The table lists Debye temperature, band gap and volume per atom for 7 crystals that contain titanium, calculated with PBE0 in the unnamed code.

```
crystal                elastic Debye temperature (K)  band gap (eV)  volume per atom (Å³)
Zr3TiNi4Ge4 (P-43m)                            467.0            1.5                16.144
ZrTiNi2Ge2 (P-4m2)                             479.1            1.5                15.664
ZrTi3Ni4Ge4 (P-43m)                            493.2            1.5                15.165
TiNiGe (half-Heusler)                          509.8            1.5                14.644
Hf3TiO8 (Immm)                                 533.8            5.1                11.999
HfTiO4 (I4_1md)                                581.0            4.8                11.428
TiO2 (rutile)                                  829.1            4.2                10.291
```

The Debye temperature of TiO2, 829.1 K, is the highest in the table. That of Zr3TiNi4Ge4, 467.0 K, is the lowest. Volume per atom and Debye temperature give opposite orders of the crystals throughout. The mean Debye temperature is 487.3 K among the 4 crystals that contain germanium and 648.0 K among the others.